# Results for crystals of space group Pmn2_1 that contain antimony: formation energy and band gap

This memo collects calculated formation energy and band gap for 13 crystals of space group Pmn2_1 that contain antimony. The calculations were run with PBE+D3(BJ) in GPAW.

| crystal | formation energy (eV/atom) | band gap (eV) |
|---|---|---|
| NbSbO4 | -2.0619 | 2.580 |
| Sb2SeSI2 | -0.5183 | 1.431 |
| SbAsS3 | -0.2895 | 1.012 |
| CuSbCl2F2 | -1.2305 | 0.959 |
| Sb4Se3S3 | -0.3249 | 0.910 |
| Al2SbAs | -0.2298 | 0.861 |
| Sb4Se5S | -0.2840 | 0.818 |
| CoCuSb6 | 0.0354 | 0.000 |
| CuSbS2 | -0.2627 | 0.000 |
| BiSbTe4 | -0.0457 | 0.000 |
| CuSbSe2 | -0.0330 | 0.000 |
| NbSbTe4 | -0.1427 | 0.000 |
| CuSbTe2 | 0.0897 | 0.000 |

At the upper end of the formation energy values is CuSbTe2, with 0.0897 eV/atom. At the lower end is NbSbO4, with -2.0619 eV/atom. In most cases, a larger band gap goes together with a lower formation energy.

One exception: Sb2SeSI2 has a larger band gap than CuSbCl2F2 (1.431 eV against 0.959 eV), while the formation energy of Sb2SeSI2 is higher (-0.5183 eV/atom against -1.2305 eV/atom). The series CuSbS2 -0.2627 eV/atom, CuSbSe2 -0.0330 eV/atom, CuSbTe2 0.0897 eV/atom differs only in one element, taken further down the same group each time. Along it, the formation energy increases steadily.